## Calculated band gaps of crystals of three elements

The following table holds results for 10 crystals of three elements, namely their band gaps. These were computed with HSEsol in the unnamed code. Before these calculations, the structures had been relaxed with a different method, PBEsol. The mean atomic mass follows from the formula of each crystal, so it is known before any calculation is run.

```
crystal   structure  mean atomic mass (u)  band gap (eV)
BiPO4          Cmmm                  50.7          0.000
Ca5Zn2O7       C2/m                  31.7          4.623
Al2TeC          R3m                  48.4          0.435
K4CdP2         R-3m                  47.2          1.471
FePbO2       P4/mmm                  73.8          0.000
Cr2CdO4      spinel                  40.1          3.585
ScTaO4       Cmc2_1                  48.3          4.943
Li3SbO4      I4/mmm                  25.8          3.496
NaAlO2         R-3m                  20.5          6.683
GaCuSe2        P3m1                  72.8          0.000
```

In this table, a larger band gap mostly goes along with a lower mean atomic mass. This does not hold for ScTaO4 and Li3SbO4. Although ScTaO4 has the larger band gap of the two (4.943 eV against 3.496 eV), its mean atomic mass is higher, at 48.3 u against 25.8 u. Among the crystals, 7 contain oxygen. Their mean band gap is 3.333 eV, compared with 0.635 eV for the remaining ones.